The values in this table come from PBEsol calculations in GPAW 26.7.0 and cover the lattice parameter a and minimum optical phonon frequency of 15 crystals of space group F-43m that contain tin.

```
crystal	a (Å)	min. optical phonon at Γ (cm⁻¹)
Cd2AgSn	6.99	58
LiCdPtSn	6.50	113
Na2AuSn	6.95	69
LiMgAuSn	6.61	105
Ag2HgSn	6.86	65
LiAgPtSn	6.40	126
Li2AgSn	6.49	127
Cd2AuSn	6.98	43
CaLiSn2	7.40	65
LiCdAuSn	6.69	90
Li2CuSn	6.23	142
Li2AuSn	6.45	116
Na2HgSn	7.20	77
LiInPtSn	6.58	94
Na2AgSn	7.02	81
```

Li2CuSn has the highest minimum optical phonon frequency in the table, at 142 cm⁻¹, and Cd2AuSn the lowest, at 43 cm⁻¹. Crystals with a larger lattice parameter a mostly have a lower minimum optical phonon frequency. Na2AgSn departs from this tendency: its lattice parameter a is larger than that of Ag2HgSn (7.02 Å against 6.86 Å), yet its minimum optical phonon frequency is higher (81 cm⁻¹ against 65 cm⁻¹). The comparison of Na2HgSn with Cd2AuSn gives another counterexample. Although Na2HgSn has the larger lattice parameter a of the two (7.20 Å against 6.98 Å), its minimum optical phonon frequency is higher than that of Cd2AuSn, at 77 cm⁻¹ against 43 cm⁻¹. In the series Li2CuSn 142 cm⁻¹, Li2AgSn 127 cm⁻¹, Li2AuSn 116 cm⁻¹, one element moves down its group from entry to entry, and the minimum optical phonon frequency decreases every time. Averaged over the 9 crystals that contain lithium, the minimum optical phonon frequency is 109 cm⁻¹, compared with 66 cm⁻¹ for the rest.

Calculations of this kind do not show whether all of these crystals can be made, and some of them exist only on paper.